The rows hold 18 crystals that contain silicon. Their mean nearest-neighbour distance, formation energy and density are calculated values, obtained with r2SCAN in the unnamed code. The mean atomic masses need no calculation. The formulas fix them.

```
crystal         structure  mean nearest-neighbour distance (Å)  mean atomic mass (u)  formation energy (eV/atom)  density (g/cm³)
TiSiN               I-4m2                                1.907                 29.99                       -0.59            4.419
Si3SnC4             P-43m                                1.940                 31.38                        0.01            4.497
SnSiO4            P-42_1m                                1.829                 35.13                       -2.26            5.944
Co2Ni3Si10         I4/mmm                                2.291                 38.32                       -0.41            5.009
Ni6Si2B             P-62m                                2.213                 46.57                       -0.46            7.735
Si3SnPbC3              Pm                                2.034                 55.77                        0.26            5.754
TiNbSiGe             Cmm2                                2.571                 60.37                       -0.40            6.345
MgCu2SiSe4          I-42m                                2.366                 61.92                       -0.64            4.689
MoSiGe               I4mm                                2.615                 65.55                       -0.26            7.672
Ta2Si3Ge3C2           R3m                                2.168                 68.81                        0.35            7.166
CdCu2SiSe4           Aem2                                2.363                 72.93                       -0.37            5.309
Ru2Si                Pnma                                2.443                 76.74                       -0.40            9.814
ZrHfSiC            Pmc2_1                                2.355                 77.45                       -0.47            8.946
Ba4Mg2In2Si3Ge       Fmm2                                2.970                 82.04                       -0.46            4.391
Ru4SiGe            Pmn2_1                                2.468                 84.17                       -0.24           10.452
CoPtSiGe           Pmn2_1                                2.347                 88.68                       -0.42           10.521
Pt4Si5Ge3           P-43m                                2.513                 94.89                       -0.35            9.389
NiPt3Si3Ge             Pm                                2.374                100.10                       -0.58           11.340
```

The highest density belongs to NiPt3Si3Ge (11.340 g/cm³), and the lowest density to Ba4Mg2In2Si3Ge (4.391 g/cm³). Where the density is higher, the mean atomic mass is mostly higher too. Exceptions exist. Take Ni6Si2B: its density, 7.735 g/cm³, is higher than that of Ba4Mg2In2Si3Ge, 4.391 g/cm³. Yet its mean atomic mass, 46.57 u, is lower than that of Ba4Mg2In2Si3Ge, 82.04 u. Heavier atoms, yet lower density: this holds for Ba4Mg2In2Si3Ge compared with Ni6Si2B because its atoms take more room, 31.03 Å³ against 10.00 Å³. Density is mass per atom over volume per atom.